Crystals that contain hafnium and their volume per atom and density

We consider 16 crystals that contain hafnium. Their volume per atom and density were calculated with VASP at the SCAN level and are listed below. The mean atomic mass is not a result of the calculations. It follows directly from the chemical formula.

```json
[
  {"crystal": "HfGe2SnO8 (Cmmm)", "volume per atom (Å³)": 10.792, "mean atomic mass (u)": 47.5, "density (g/cm³)": 7.31},
  {"crystal": "BaSrHfGeO6 (F-43m)", "volume per atom (Å³)": 12.623, "mean atomic mass (u)": 57.2, "density (g/cm³)": 7.53},
  {"crystal": "ZrHf2TiO8 (I-4)", "volume per atom (Å³)": 10.806, "mean atomic mass (u)": 52.0, "density (g/cm³)": 7.99},
  {"crystal": "SrHf2CdO6 (Fm-3m)", "volume per atom (Å³)": 13.494, "mean atomic mass (u)": 65.3, "density (g/cm³)": 8.04},
  {"crystal": "HfSe2 (fluorite)", "volume per atom (Å³)": 22.908, "mean atomic mass (u)": 112.1, "density (g/cm³)": 8.13},
  {"crystal": "Hf2InCuO6 (P4/mmm)", "volume per atom (Å³)": 12.876, "mean atomic mass (u)": 63.1, "density (g/cm³)": 8.14},
  {"crystal": "KHf2BiO6 (Pmm2)", "volume per atom (Å³)": 13.853, "mean atomic mass (u)": 70.1, "density (g/cm³)": 8.40},
  {"crystal": "HfTi2N3 (P-3m1)", "volume per atom (Å³)": 10.146, "mean atomic mass (u)": 52.7, "density (g/cm³)": 8.63},
  {"crystal": "Hf2Al3Rh (R-3m)", "volume per atom (Å³)": 16.352, "mean atomic mass (u)": 90.1, "density (g/cm³)": 9.15},
  {"crystal": "HfNiSi (half-Heusler)", "volume per atom (Å³)": 15.576, "mean atomic mass (u)": 88.4, "density (g/cm³)": 9.43},
  {"crystal": "Zr3Hf2NbN6 (P3m1)", "volume per atom (Å³)": 11.545, "mean atomic mass (u)": 67.3, "density (g/cm³)": 9.68},
  {"crystal": "Zr3Hf2TaN6 (P3m1)", "volume per atom (Å³)": 11.511, "mean atomic mass (u)": 74.6, "density (g/cm³)": 10.77},
  {"crystal": "HfInN2 (P4/mmm)", "volume per atom (Å³)": 12.229, "mean atomic mass (u)": 80.3, "density (g/cm³)": 10.91},
  {"crystal": "HfTaNb2N4 (P2/m)", "volume per atom (Å³)": 10.824, "mean atomic mass (u)": 75.2, "density (g/cm³)": 11.53},
  {"crystal": "HfCu (WC type)", "volume per atom (Å³)": 16.819, "mean atomic mass (u)": 121.0, "density (g/cm³)": 11.95},
  {"crystal": "HfPd (CsCl type)", "volume per atom (Å³)": 17.595, "mean atomic mass (u)": 142.5, "density (g/cm³)": 13.44}
]
```

The volume per atom is largest for HfSe2, at 22.908 Å³, and smallest for HfTi2N3, at 10.146 Å³. On the whole, the crystals with the higher mean atomic mass are also those with the larger volume per atom. Not every pair follows this pattern. For HfTaNb2N4 the mean atomic mass is 75.2 u and for Hf2InCuO6 it is 63.1 u, so HfTaNb2N4 has the higher mean atomic mass, yet the volume per atom of HfTaNb2N4, 10.824 Å³, is smaller than the 12.876 Å³ of Hf2InCuO6. Of the crystals in the table, 5 contain nitrogen. Their mean volume per atom is 11.251 Å³, and that of the others 14.881 Å³.